**Minimum direct gaps for crystals of space group P6_3mc that contain sulfur**

For 14 crystals of space group P6_3mc that contain sulfur, the minimum direct gaps below were calculated with LDA using FLEUR. Geometries come from a prior relaxation with PBE+D3(BJ). The mean atomic mass is taken from the formula, not from any calculation.

```
crystal  minimum direct gap (eV)  mean atomic mass (u)
WTeS                         1.4                 114.5
MoTeS                        1.3                  85.2
WSeS                         1.7                  98.3
MoSeS                        1.6                  69.0
HfS2                         1.7                  80.9
SnS2                         1.2                  60.9
SnSeS                        0.7                  76.6
In2SeS                       0.4                  85.2
HfSeS                        1.4                  96.5
ZrS2                         1.3                  51.8
Al2SeS                       2.2                  41.2
GaS                          1.3                  50.9
Ga2SeS                       1.0                  62.6
GaInS2                       0.8                  62.2
```

The minimum direct gap shows no clear dependence on the mean atomic mass in these data.